The table covers 9 sheets that contain tantalum. Its columns give the mean nearest-neighbour distance and work function, computed with PBE in CP2K.

```
crystal	mean nearest-neighbour distance (Å)	work function (eV)
TaNbS4	2.4745	6.13
Ta4MoS10	2.4544	5.91
Ta3Se2S4	2.5023	5.72
TaNbSb2S8	2.4981	5.64
TaWSe4	2.5685	5.29
TaSbSe4	2.6350	5.20
TaNbPdSe6	2.5568	5.20
Hf2TaNbSe8	2.6340	5.04
Ta2SiSe2	2.5688	4.83
```

Crystals with a larger work function tend to have a smaller mean nearest-neighbour distance. The rule is not strict. TaSbSe4 and Ta2SiSe2 break the pattern. With 5.20 eV against 4.83 eV, TaSbSe4 has the larger work function. Its mean nearest-neighbour distance of 2.6350 Å is larger than the 2.5688 Å of Ta2SiSe2. 4 crystals in the table contain sulfur. Their mean work function is 5.85 eV. The rest average 5.11 eV.